**Crystals that contain carbon: volume per atom and minimum optical phonon frequency**

For 8 crystals that contain carbon we calculated the volume per atom and minimum optical phonon frequency with PBE, using CP2K 2026.2, and the results are collected in the following table.

| crystal | structure | volume per atom (Å³) | min. optical phonon at Γ (cm⁻¹) |
|---|---|---|---|
| Ti2CN | P4/mmm | 9.88 | 290.36 |
| Si2Ge2PbC | Imm2 | 22.06 | 40.43 |
| YTaC2 | R-3m | 13.15 | 133.01 |
| LaLuCO | R3m | 16.74 | 78.04 |
| Hf2PC | P-3m1 | 15.05 | 126.43 |
| LiCSN | P6_3mc | 21.38 | 30.61 |
| ScTaC2 | R-3m | 11.65 | 179.57 |
| Si3C5 | P-43m | 9.27 | 383.40 |

The highest minimum optical phonon frequency belongs to Si3C5 (383.40 cm⁻¹). The lowest minimum optical phonon frequency belongs to LiCSN (30.61 cm⁻¹). As a rule of thumb for this table, the minimum optical phonon frequency is lower in crystals whose volume per atom is larger. Not every pair fits. Si2Ge2PbC has a volume per atom of 22.06 Å³ and LiCSN one of 21.38 Å³, so the volume per atom of Si2Ge2PbC is larger, but the minimum optical phonon frequency of Si2Ge2PbC is higher: 40.43 cm⁻¹, compared with 30.61 cm⁻¹ for LiCSN.

Volumes calculated with PBE tend to be a little larger than measured, which makes the densities slightly too low.